# Formation energy, band gap and mean nearest-neighbour distance across crystals that contain aluminium

The numbers below are calculated, not measured: formation energy, band gap and mean nearest-neighbour distance for 12 crystals that contain aluminium, obtained with vdW-DF in SIESTA.

| crystal | structure | formation energy (eV/atom) | band gap (eV) | mean nearest-neighbour distance (Å) |
|---|---|---|---|---|
| AlCu | R-3m | -0.096 | 0.00 | 2.665 |
| TaAl3Ni2 | P4/mmm | -0.498 | 0.00 | 2.591 |
| NbAl3Ni2 | P4/mmm | -0.524 | 0.00 | 2.592 |
| Al2AsP | Pmc2_1 | -0.698 | 1.84 | 2.438 |
| TiNbAl2Ru4 | P4/mmm | -0.727 | 0.00 | 2.686 |
| Al2PN | P3m1 | -0.874 | 0.00 | 2.060 |
| AlBN2 | Cmm2 | -1.067 | 2.60 | 1.555 |
| AlBN2 | P3m1 | -1.202 | 4.57 | 1.664 |
| AlInO3 | Imma | -2.339 | 1.54 | 1.980 |
| Al3InO6 | R3 | -2.711 | 3.29 | 1.927 |
| Al3GaO6 | R3 | -2.823 | 4.28 | 1.900 |
| MgAl2O4 | Imma | -3.114 | 4.56 | 1.876 |

There is a general tendency for the mean nearest-neighbour distance to be smaller when the band gap is larger, but it is a tendency, not a strict rule. Compare Al3GaO6 with AlBN2 (Cmm2). Although Al3GaO6 has the larger band gap, 4.28 eV against 2.60 eV, its mean nearest-neighbour distance of 1.900 Å is larger than that of AlBN2 (Cmm2), 1.555 Å. If you take the 4 entries that contain oxygen, their band gap averages 3.42 eV. For the others the average is 1.13 eV.